This file holds mean nearest-neighbour distance and in-plane Young's modulus for 10 sheets that contain phosphorus. The values come from PET-OMAD-S calculations run in UPET.

<table>
<tr><th>crystal</th><th>mean nearest-neighbour distance (Å)</th><th>in-plane Young's modulus (N/m)</th></tr>
<tr><td>B3P2N</td><td>1.59</td><td>155.8</td></tr>
<tr><td>BP</td><td>1.85</td><td>130.4</td></tr>
<tr><td>Al3P2N</td><td>1.96</td><td>66.0</td></tr>
<tr><td>Ga3P2N</td><td>1.98</td><td>74.0</td></tr>
<tr><td>PbPS3</td><td>2.23</td><td>15.4</td></tr>
<tr><td>Zn2PCl</td><td>2.32</td><td>46.0</td></tr>
<tr><td>Zn2PBr</td><td>2.35</td><td>53.0</td></tr>
<tr><td>PbPSe3</td><td>2.38</td><td>15.8</td></tr>
<tr><td>Zn2PI</td><td>2.39</td><td>47.2</td></tr>
<tr><td>PbPTe3</td><td>2.60</td><td>13.6</td></tr>
</table>

Among these crystals, the mean nearest-neighbour distance of PbPTe3 is largest, at 2.60 Å. The mean nearest-neighbour distance of B3P2N is smallest, at 1.59 Å. The table shows a trend. Where the in-plane Young's modulus is higher, the mean nearest-neighbour distance is mostly smaller. Zn2PI is an exception. Its in-plane Young's modulus is higher than that of PbPS3 (47.2 N/m against 15.4 N/m). Yet its mean nearest-neighbour distance is larger: 2.39 Å against 2.23 Å.